Calculated outward shift of the neighbours, density of states near the Fermi level, defect formation energy and maximum shift of a host atom of point defects in crystals that contain yttrium

Here are the calculated outward shift of the neighbours, density of states near the Fermi level, defect formation energy and maximum shift of a host atom of 9 point defects in crystals that contain yttrium. Method: r2SCAN, run in the unnamed plane-wave code.

```
crystal    crystal structure                                                     defect  mean outward shift of neighbours (Å)  DOS within 0.4 eV of the Fermi level (states/eV per atom)  defect formation energy (eV)  max. shift of a host atom (Å)
YWO4                    Cmmm                  O vacancy (4-fold site), cell of 23 atoms                                 -0.21                                                        0.1                           3.9                          0.566
LaYNi2C4                Pmm2                         La-on-Y antisite, cell of 32 atoms                                  0.08                                                        0.3                           0.3                          0.153
Y2AlSi2                 Immm                         Al-on-Y antisite, cell of 35 atoms                                 -0.01                                                        0.4                           3.2                          0.086
Y2InTl5               I4/mmm  Tl vacancy (next to 2 In, 6 Tl and 4 Y), cell of 31 atoms                                 -0.07                                                        0.5                           0.5                          0.160
Ba2YCu3O8             P4/mmm                 Cu vacancy (6-fold site), cell of 27 atoms                                  0.17                                                        0.6                           5.1                          0.280
Y3ScCu4                Im-3m                         Y-on-Cu antisite, cell of 32 atoms                                  0.19                                                        0.7                           2.2                          0.193
Y2InCu                P4/mmm                               Cu vacancy, cell of 31 atoms                                  0.05                                                        0.7                           0.7                          0.062
YAlRu3Si               P-6m2                         Al-on-Y antisite, cell of 36 atoms                                 -0.04                                                        0.8                           3.2                          0.258
YZrHf2                  Pmm2                        Hf-on-Zr antisite, cell of 32 atoms                                 -0.01                                                        0.9                           0.0                          0.017
```

The defect formation energy and the maximum shift of a host atom mostly go together: a higher defect formation energy usually means a larger maximum shift of a host atom. Not all crystals follow this. The Al-on-Y antisite in Y2AlSi2 has a higher defect formation energy than the Tl vacancy in Y2InTl5, 3.2 eV against 0.5 eV. Its maximum shift of a host atom, 0.086 Å, is still smaller than the 0.160 Å of the Tl vacancy in Y2InTl5.

A further case is the Cu vacancy in Y2InCu against the La-on-Y antisite in LaYNi2C4. With 0.7 eV, the Cu vacancy in Y2InCu's defect formation energy is higher than the 0.3 eV of the La-on-Y antisite in LaYNi2C4. Even so, the Cu vacancy in Y2InCu's maximum shift of a host atom of 0.062 Å is smaller than the 0.153 Å of the La-on-Y antisite in LaYNi2C4. The defect formation energy is highest for the Cu vacancy in Ba2YCu3O8, with 5.1 eV, and lowest for the Hf-on-Zr antisite in YZrHf2, with 0.0 eV.